## Lattice parameter a and density for a set of crystals of space group P-43m that contain bromine

Values of lattice parameter a and density for 6 crystals of space group P-43m that contain bromine are given below. They were calculated with Quantum ESPRESSO 7.5 at the LDA level. The mean atomic mass needs no calculation. It is fixed by the formula.

```
crystal    a (Å)  density (g/cm³)  mean atomic mass (u)
Ca4SiIBr3   6.80             2.93                    62
Ca4GeBr4    6.66             3.11                    61
Sr4SiIBr3   7.11             3.45                    83
Ba4GeBr4    7.33             3.97                   105
Zn4SiIBr3   6.24             4.48                    73
SiPb4IBr3   6.99             5.96                   136
```

Ba4GeBr4 and Zn4SiIBr3 mark the two ends of the lattice parameter a range. The value is 7.33 Å for Ba4GeBr4 and 6.24 Å for Zn4SiIBr3. Crystals with a higher mean atomic mass mostly have a larger lattice parameter a as well. Compare Zn4SiIBr3 with Ca4SiIBr3. The mean atomic mass is 73 u for Zn4SiIBr3 and 62 u for Ca4SiIBr3. The lattice parameter a is 6.24 Å for Zn4SiIBr3 and 6.80 Å for Ca4SiIBr3, so Zn4SiIBr3 has the smaller lattice parameter a despite its higher mean atomic mass.